For 9 crystals of space group Cmm2 that contain sulfur, the table gives the band gap, lattice parameter b and lattice parameter a. These are calculated values, obtained with r2SCAN in GPAW.

| crystal | band gap (eV) | b (Å) | a (Å) |
|---|---|---|---|
| TaCu3Se2S2 | 1.88 | 8.038 | 7.7909 |
| NbCu3Se2S2 | 1.63 | 8.023 | 7.7794 |
| NbCu3S2O2 | 1.53 | 7.816 | 7.3114 |
| NbCu3Te2S2 | 1.19 | 8.285 | 7.9609 |
| VCu3Se2S2 | 1.04 | 7.912 | 7.6385 |
| ZnCd3Te2S2 | 0.98 | 8.699 | 8.5760 |
| Zn3SnSe2S2 | 0.68 | 9.100 | 7.7532 |
| In5CuSe4S4 | 0.44 | 8.183 | 7.9908 |
| Cu3AsSe2S2 | 0.00 | 7.671 | 7.6118 |

At 1.88 eV, TaCu3Se2S2 tops the table in band gap, while Cu3AsSe2S2 sits at the bottom with 0.00 eV. If you sort the entries by band gap, the lattice parameter b does not follow any clear pattern. The 3 crystals that contain niobium have a mean band gap of 1.45 eV. The others average 0.84 eV. In VCu3Se2S2 1.04 eV, NbCu3Se2S2 1.63 eV, TaCu3Se2S2 1.88 eV, a single element moves down its group from one entry to the next, and each step brings a rise in the band gap.

A word of caution: whether all of these crystals can be made is not something these calculations show. Some of them have never left the paper.